For 20 crystals that contain gallium, the volume per atom and formation energy listed here were calculated with PBEsol, using GPAW 26.7.0. The mean atomic mass in the table is not a result of the calculations but follows from the formula.

| crystal | structure | volume per atom (Å³) | formation energy (eV/atom) | mean atomic mass (u) |
|---|---|---|---|---|
| GaB12C2 | R-3m | 7.789 | 0.024 | 15 |
| GaAlN2 | Cm | 11.167 | -0.987 | 31 |
| YScGaN3 | P3m1 | 11.582 | -1.300 | 41 |
| NbMnGaCo | F-43m | 12.750 | -0.271 | 69 |
| NbGaSi2 | P2_1 | 15.029 | -0.208 | 55 |
| Ti6GaAs | P-6m2 | 15.515 | -0.441 | 54 |
| LaMnGa2 | P4/mmm | 18.874 | -0.234 | 83 |
| Ga13C2 | R-3m | 19.864 | 0.251 | 62 |
| Sr2Al5Ga3 | P2 | 21.366 | -0.311 | 52 |
| Ga2SiS | I-42d | 21.730 | -0.257 | 50 |
| AlGaB2Sb4 | Pmm2 | 22.926 | 0.619 | 76 |
| GaSb | Pa-3 | 25.986 | -0.053 | 96 |
| GaInTeSe | P4_2/mcm | 26.297 | -0.357 | 98 |
| Ga3Sb2As | Cc | 26.576 | -0.180 | 88 |
| AlGa2Sb2As | P3m1 | 26.857 | -0.170 | 81 |
| AlGa3Sb3As | Amm2 | 27.332 | -0.147 | 85 |
| GaTlTe2 | P4/mmm | 28.126 | -0.014 | 132 |
| Ga2Te2Se | Cc | 28.942 | -0.364 | 95 |
| Ga2InSb3 | C222_1 | 30.370 | -0.112 | 103 |
| GaIn3Sb4 | Amm2 | 32.811 | -0.084 | 113 |

Where the volume per atom is larger, the mean atomic mass is usually higher too. For Ga2SiS, the volume per atom of 21.730 Å³ exceeds the 12.750 Å³ of NbMnGaCo, yet its mean atomic mass is lower, 50 u against 69 u, contrary to the trend.

AlGa2Sb2As and GaSb likewise run against the tendency, since AlGa2Sb2As combines a larger volume per atom (26.857 Å³ versus 25.986 Å³ for GaSb) with a mean atomic mass of 81 u, which is lower than the 96 u found for GaSb. The volume per atom ranges from 7.789 Å³ for GaB12C2 to 32.811 Å³ for GaIn3Sb4. Among the 3 crystals that contain indium, the mean volume per atom is 29.826 Å³, compared with 20.142 Å³ for the remaining ones.